We report the density, formation energy and volume per atom of 8 crystals of space group Pm, calculated at the LDA level with SIESTA.

| crystal | density (g/cm³) | formation energy (eV/atom) | volume per atom (Å³) |
|---|---|---|---|
| InAu | 12.6 | -0.1245 | 20.5 |
| HfNbCo4Mo2Si4 | 8.9 | -0.7609 | 12.6 |
| WMo3Te8 | 8.4 | -0.1696 | 24.6 |
| WMo3Se8 | 7.6 | -0.5692 | 20.0 |
| WMoS4 | 6.6 | -0.9414 | 17.2 |
| WMo3S8 | 5.9 | -0.9572 | 17.1 |
| AlGa2In5Te3Se5 | 5.4 | -0.4204 | 28.9 |
| Li2H2SeO | 2.7 | -1.2056 | 11.4 |

As a general tendency, the volume per atom is larger in crystals whose formation energy is higher. An exception appears for InAu and AlGa2In5Te3Se5, where InAu has the higher formation energy (-0.1245 eV/atom against -0.4204 eV/atom) but a smaller volume per atom (20.5 Å³ against 28.9 Å³).

The volume per atom ranges from 11.4 Å³ for Li2H2SeO to 28.9 Å³ for AlGa2In5Te3Se5. The volume per atom grows steadily as one element is replaced by the next heavier one in its group (WMo3S8 17.1 Å³, WMo3Se8 20.0 Å³, WMo3Te8 24.6 Å³).